## Calculated longitudinal speed of sound and elastic constant C33 of crystals of space group P-62m

The longitudinal speed of sound and elastic constant C33 shown here for 13 crystals of space group P-62m come from PET-OMat-S calculations run in UPET.

| crystal | longitudinal speed of sound (km/s) | C33 (GPa) |
|---|---|---|
| ThPtPb | 3.3 | 151.05 |
| LaCdIr | 3.5 | 131.83 |
| Hf6Ga2Re | 3.6 | 128.22 |
| Lu3Sc5Se | 3.8 | 83.03 |
| Zr6GaTe2 | 4.8 | 150.92 |
| Ta6Si2Ge | 4.8 | 249.16 |
| Hf3Co3SiGe2 | 5.0 | 277.78 |
| VPtSi | 5.2 | 225.05 |
| HfTiSi | 5.4 | 188.61 |
| Zr3Co3SiGe2 | 5.9 | 251.68 |
| TaN | 6.3 | 644.69 |
| Ti3Co3SiGe2 | 6.4 | 253.86 |
| VNiSi | 7.1 | 227.32 |

There is a general tendency here: the elastic constant C33 is mostly higher where the longitudinal speed of sound is higher. Compare VNiSi with Hf3Co3SiGe2. Although the longitudinal speed of sound of VNiSi is higher (7.1 km/s against 5.0 km/s), its elastic constant C33 is lower, at 227.32 GPa against 277.78 GPa. Here the elastic constant C33 doesn't follow a steady trend as one element moves down its group: Ti3Co3SiGe2 253.86 GPa, Zr3Co3SiGe2 251.68 GPa, Hf3Co3SiGe2 277.78 GPa.